Comparison of crystals that contain phosphorus by elastic constant C44 and shear modulus

All values below come from MACE-MPA-0 calculations in MACE and give the elastic constant C44 and shear modulus of 9 crystals that contain phosphorus.

| crystal | structure | C44 (GPa) | shear modulus (GPa) |
|---|---|---|---|
| Al5P3N2 | R3m | 38.3 | 41.08 |
| GaIn2P3 | P3m1 | 27.7 | 31.02 |
| Pt4SbP7 | R3 | 101.2 | 91.05 |
| Zn2GaPN4 | I-4 | 139.6 | 87.89 |
| Y4P2Se3 | P-6m2 | 9.8 | 15.54 |
| GaB3P4 | P-43m | 84.4 | 62.63 |
| FeMoSbP | P3m1 | 74.6 | 56.50 |
| AlGa7P6N2 | R3m | 39.5 | 43.40 |
| Al4AsP3 | I-42m | 60.1 | 43.20 |

Sorting by shear modulus roughly sorts by elastic constant C44 too: the higher the shear modulus, the higher the elastic constant C44, on the whole. Not every pair follows the rule. The shear modulus of Pt4SbP7 is higher than that of Zn2GaPN4, 91.05 GPa against 87.89 GPa, yet its elastic constant C44, 101.2 GPa, is lower than that of Zn2GaPN4, 139.6 GPa. At the top in shear modulus stands Pt4SbP7 with 91.05 GPa, at the bottom Y4P2Se3 with 15.54 GPa.

These calculations do not show whether all of these crystals can be made. Some exist only on paper.